**Calculated density and maximum zone-centre phonon frequency without LO shift for crystals of two elements**

For 8 crystals of two elements, the table gives density and maximum zone-centre phonon frequency without LO shift. Everything in it was computed with SevenNet-l3i5 in SevenNet.

| crystal | structure | density (g/cm³) | max. phonon at Γ, no LO shift (cm⁻¹) |
|---|---|---|---|
| CoMo3 | Immm | 9.810 | 222.36 |
| CoCu7 | P-6m2 | 8.890 | 272.56 |
| TiSi2 | fluorite | 3.276 | 314.43 |
| GaSb | wurtzite | 5.338 | 175.62 |
| YRh | CsCl type | 7.811 | 124.72 |
| CrNi4 | I4/m | 8.720 | 271.65 |
| CoAg | WC type | 9.492 | 237.58 |
| TiNb | Cmmm | 6.615 | 176.15 |

CoMo3 has the highest density in the table (9.810 g/cm³), and TiSi2 has the lowest density (3.276 g/cm³). I don't see any clear relation between the density and the maximum zone-centre phonon frequency without LO shift in this table. The mean density is 9.397 g/cm³ among the 3 crystals that contain cobalt and 6.352 g/cm³ among the remaining ones.